**Calculated ionisation energy, electron affinity and band gap of films with (010) faces**

HSE06@PBE calculations in GPAW give the ionisation energy, electron affinity and band gap shown below for 9 films with (010) faces. Relaxation of the structures was done earlier with PBEsol.

```
crystal            crystal structure                    film  ionisation energy (eV)  electron affinity (eV)  band gap (eV)
KInI2(010)                         –  12 Å, K at the surface                     3.7                     1.9           1.81
NbNO(010)                     P2_1/c                   7.5 Å                     3.8                     1.9           1.94
Ge2SnC3(010)                    Imm2        15.0 Å, H-capped                     4.7                     2.3           2.44
SiGe(010)                       C2/c        11.8 Å, H-capped                     4.8                     3.3           1.56
Ge5Te4S(010)                      Cm                   6.1 Å                     4.9                     4.1           0.81
Ga5As3P2(010)                     Cm                   5.9 Å                     5.5                     4.7           0.83
AlGa4InAs2P4(010)                 Cm                  11.9 Å                     5.6                     4.1           1.45
AlInP2(010)                       Cm                   8.0 Å                     6.0                     3.4           2.53
SiGeO4(010)                       Pc                  15.3 Å                     8.0                     4.6           3.44
```

Where the ionisation energy is higher, the electron affinity is usually larger too. One case against the tendency is AlInP2(010) versus Ga5As3P2(010): ionisation energy 6.0 eV against 5.5 eV, but electron affinity 3.4 eV against 4.7 eV, so the electron affinity of AlInP2(010) is smaller. Values of ionisation energy run from 3.7 eV (KInI2(010)) up to 8.0 eV (SiGeO4(010)).